### Results for single layers that contain sulfur: band gap, electron affinity and ionisation energy

This table collects our r2SCAN results for the band gap, electron affinity and ionisation energy of 8 single layers that contain sulfur. We run all calculations in the unnamed code. A relaxation with PBE+D3(BJ) provides the crystal structures for these calculations.

```
crystal   band gap (eV)  electron affinity (eV)  ionisation energy (eV)
WMoS4               1.9                   4.107                    6.02
SnS2                1.9                   5.189                    7.08
Hf2Se3S             0.9                   5.054                    5.93
NiPS3               0.8                   4.830                    5.64
MgTiP2S6            0.4                   4.253                    4.68
TiSnS4              0.3                   6.373                    6.66
MnS2                0.3                   5.502                    5.77
GeSeS               0.2                   5.827                    5.95
```

The electron affinity is largest for TiSnS4, at 6.373 eV, and smallest for WMoS4, at 4.107 eV. In most cases, a larger band gap goes with a smaller electron affinity. SnS2 and MgTiP2S6 go against this tendency. The band gap of SnS2 is larger (1.9 eV against 0.4 eV), yet its electron affinity is larger (5.189 eV against 4.253 eV).